The band gap and surface energy in the following table are calculated values. They were obtained with PBE in VASP for 8 films that contain aluminium.

| crystal | crystal structure | film | band gap (eV) | surface energy (J/m²) |
|---|---|---|---|---|
| TaAl3(100) | I4/mmm | 3.9 Å | 0.000 | 2.0 |
| Al2GaPtRu2(100) | Cmmm | 6.4 Å | 0.000 | 1.9 |
| TiAl6Mo(010) | C2/m | 3.8 Å | 0.000 | 1.9 |
| AlIn2N3(100) | Cmc2_1 | 10.3 Å | 0.784 | 1.4 |
| AlIn4As2P3(11-20) | R3m | 6.3 Å | 0.651 | 0.6 |
| Al2O3(100) | C2/m | 5.8 Å | 4.191 | 0.6 |
| Al4SbAs2P(11-20) | P3m1 | 10.2 Å | 1.085 | 0.5 |
| AlIn4Sb3As2(11-20) | R3m | 4.5 Å | 1.276 | 0.3 |

The highest surface energy in the table belongs to TaAl3(100) and the lowest surface energy to AlIn4Sb3As2(11-20). In most cases, the crystals whose band gap is larger are those whose surface energy is lower.

Al2O3(100) and Al4SbAs2P(11-20) go against this tendency. The band gap is 4.191 eV for Al2O3(100) and 1.085 eV for Al4SbAs2P(11-20), so it is larger for Al2O3(100), but the surface energy of Al2O3(100) is higher: 0.6 J/m² compared with 0.5 J/m². Among the crystals in the table, 3 contain arsenic. Their mean surface energy is 0.5 J/m², compared with 1.6 J/m² for all others.